## Formation energy and mean nearest-neighbour distance of crystals that contain tin

I ran 9 crystals that contain tin through the unnamed code at the PBEsol level. The table gives their formation energy and mean nearest-neighbour distance. The mean atomic mass follows from the formula alone. The calculations don't give it.

| crystal | structure | mean atomic mass (u) | formation energy (eV/atom) | mean nearest-neighbour distance (Å) |
|---|---|---|---|---|
| CaSn3 | Cu3Au type | 99.1 | -0.4564 | 3.32 |
| HfW2SnTe8 | C2/m | 140.5 | -0.1421 | 2.76 |
| Cu2AgSn | Cmcm | 88.4 | 0.0243 | 2.68 |
| Ni3Sn | Pmmn | 73.7 | -0.2162 | 2.52 |
| Si6GeSn3 | R3m | 59.7 | 0.1376 | 2.45 |
| GeSn2C | Cm | 80.5 | 0.6241 | 2.34 |
| Sn3C | Pm | 92.0 | 0.5157 | 2.34 |
| Ce2SnPbO6 | R3 | 70.2 | -2.4077 | 2.24 |
| Zn3SnO4 | P4/mmm | 47.4 | -1.0831 | 2.07 |

There is a rough trend. A larger mean nearest-neighbour distance mostly comes with a higher mean atomic mass. Ni3Sn and Sn3C go against this. Ni3Sn has the larger mean nearest-neighbour distance of the two (2.52 Å against 2.34 Å), but its mean atomic mass is lower: 73.7 u against 92.0 u. The largest mean nearest-neighbour distance in the table belongs to CaSn3 (3.32 Å). The smallest belongs to Zn3SnO4 (2.07 Å).